# Table of effective hole mass, elastic constant C44 and maximum zone-centre phonon frequency without LO shift for crystals of space group R-3

For 11 crystals of space group R-3 I calculated the effective hole mass, elastic constant C44 and maximum zone-centre phonon frequency without LO shift with PBEsol, running the calculations in the unnamed code. The table lists the results.

```
crystal    hole mass (mₑ)  C44 (GPa)  max. phonon at Γ, no LO shift (cm⁻¹)
MgNiO3              4.423       92.4                                668.97
LiBiO3              2.826        6.4                                542.23
Al3InO6             1.973       74.3                                707.07
La2SnPbO6           1.771       33.8                                588.53
La2MgSiO6           1.758       88.3                                756.20
Li2TaNbO6           1.698      110.7                                888.18
In2CdSiO6           1.593       54.0                                712.36
SnPb3O6             1.517       51.2                                635.74
La2ZrPbO6           0.875       38.4                                637.15
La2TiPbO6           0.829       32.1                                641.59
MgHfSe3             0.345       28.1                                238.71
```

As a rule, the maximum zone-centre phonon frequency without LO shift is higher where the elastic constant C44 is higher, though not in every case. MgNiO3 has a higher elastic constant C44 than In2CdSiO6 (92.4 GPa against 54.0 GPa), yet its maximum zone-centre phonon frequency without LO shift is lower (668.97 cm⁻¹ against 712.36 cm⁻¹). SnPb3O6 and La2TiPbO6 also go against the tendency. SnPb3O6 has the higher elastic constant C44 (51.2 GPa against 32.1 GPa), yet its maximum zone-centre phonon frequency without LO shift of 635.74 cm⁻¹ is lower than that of La2TiPbO6, which is 641.59 cm⁻¹. Of all the crystals here, Li2TaNbO6 has the highest maximum zone-centre phonon frequency without LO shift (888.18 cm⁻¹) and MgHfSe3 the lowest maximum zone-centre phonon frequency without LO shift (238.71 cm⁻¹).

I should point out that these calculations say nothing about whether every crystal listed can actually be made. Some are known only on paper.